Here we summarize vdW-DF-cx calculations in SIESTA of the electron affinity and mean nearest-neighbour distance for 6 films that contain chlorine.

| crystal | crystal structure | film | electron affinity (eV) | mean nearest-neighbour distance (Å) |
|---|---|---|---|---|
| NaCl(001) | rock salt | 11.2 Å | 1.150 | 2.821 |
| LiCl(11-20) | wurtzite | 7.9 Å | 1.540 | 2.360 |
| LiAgCl2(11-20) | R3m | 4.0 Å | 3.017 | 2.436 |
| AgCl(110) | – | 10 Å, Ag at the surface | 4.377 | 2.705 |
| Cu2Ag3Cl5(110) | – | 10 Å, Cu at the surface | 4.886 | 2.521 |
| Ag3Au2Cl5(110) | – | 10 Å, Au at the surface | 5.566 | 2.724 |

The electron affinity spans from 1.150 eV for NaCl(001) to 5.566 eV for Ag3Au2Cl5(110). Sorting the crystals by mean nearest-neighbour distance does not put them in any recognizable order of electron affinity.